Computed volume per atom and density for crystals that contain zirconium

Table 1 lists the volume per atom and density of 8 crystals that contain zirconium, calculated at the LAK level with VASP. Mean atomic masses were taken from the formulas and are not results of the calculations.

```json
[
  {"crystal": "ZrTi4N5 (R-3m)", "volume per atom (Å³)": 10.296, "mean atomic mass (u)": 35.3, "density (g/cm³)": 5.7},
  {"crystal": "ZrNbB4 (P6/mmm)", "volume per atom (Å³)": 9.965, "mean atomic mass (u)": 37.9, "density (g/cm³)": 6.3},
  {"crystal": "ZrNbO4 (R-3m)", "volume per atom (Å³)": 11.110, "mean atomic mass (u)": 41.4, "density (g/cm³)": 6.2},
  {"crystal": "ZrHf3O8 (C222)", "volume per atom (Å³)": 14.207, "mean atomic mass (u)": 62.9, "density (g/cm³)": 7.4},
  {"crystal": "ZrHf3O8 (I-42m)", "volume per atom (Å³)": 11.356, "mean atomic mass (u)": 62.9, "density (g/cm³)": 9.2},
  {"crystal": "Zr2HfTiSi4 (Pmm2)", "volume per atom (Å³)": 17.636, "mean atomic mass (u)": 65.1, "density (g/cm³)": 6.1},
  {"crystal": "ZrSe (WC type)", "volume per atom (Å³)": 20.854, "mean atomic mass (u)": 85.1, "density (g/cm³)": 6.8},
  {"crystal": "ZrTa3C4 (Cmmm)", "volume per atom (Å³)": 11.758, "mean atomic mass (u)": 85.3, "density (g/cm³)": 12.0}
]
```

The volume per atom ranges from 9.965 Å³ for ZrNbB4 to 20.854 Å³ for ZrSe. Across the table, volume per atom and mean atomic mass broadly rise together. Exceptions do occur. Zr2HfTiSi4 has a larger volume per atom than ZrTa3C4 (17.636 Å³ against 11.758 Å³), yet its mean atomic mass is lower (65.1 u against 85.3 u).